**A table of crystals that contain tellurium with volume per atom, band gap and formation energy**

So we have 8 crystals that contain tellurium. For each, the table shows the volume per atom, band gap and formation energy, calculated with r2SCAN. The code was the unnamed code.

| crystal | structure | volume per atom (Å³) | band gap (eV) | formation energy (eV/atom) |
|---|---|---|---|---|
| ThBaTe4 | C2/m | 36.2 | 0.000 | −1.4895 |
| Ca3SiTe | P-6m2 | 30.3 | 0.367 | −0.9074 |
| MgZn2Te2Se | Cm | 28.1 | 1.470 | −0.7982 |
| InTlTeSe | Ima2 | 31.6 | 0.969 | −0.5722 |
| Zn3HgTe4 | P-43m | 30.2 | 1.091 | −0.4624 |
| NaSbTe2 | P4/mmm | 30.1 | 0.000 | −0.4278 |
| ZnCd2Hg3Te3S3 | Cm | 29.3 | 0.000 | −0.4015 |
| InTlTeS4 | I-4 | 27.4 | 1.328 | −0.3249 |

Now compare the formation energy with the volume per atom. A higher formation energy mostly comes with a smaller volume per atom. Here's an exception. The formation energy of Zn3HgTe4, −0.4624 eV/atom, is higher than the −0.7982 eV/atom of MgZn2Te2Se. Even so, the volume per atom of Zn3HgTe4 is larger: 30.2 Å³, where MgZn2Te2Se has 28.1 Å³. Which crystal has the largest volume per atom? That's ThBaTe4, at 36.2 Å³. The smallest belongs to InTlTeS4, at 27.4 Å³.

We cannot tell from these calculations whether each crystal can actually be made. Some exist only on paper.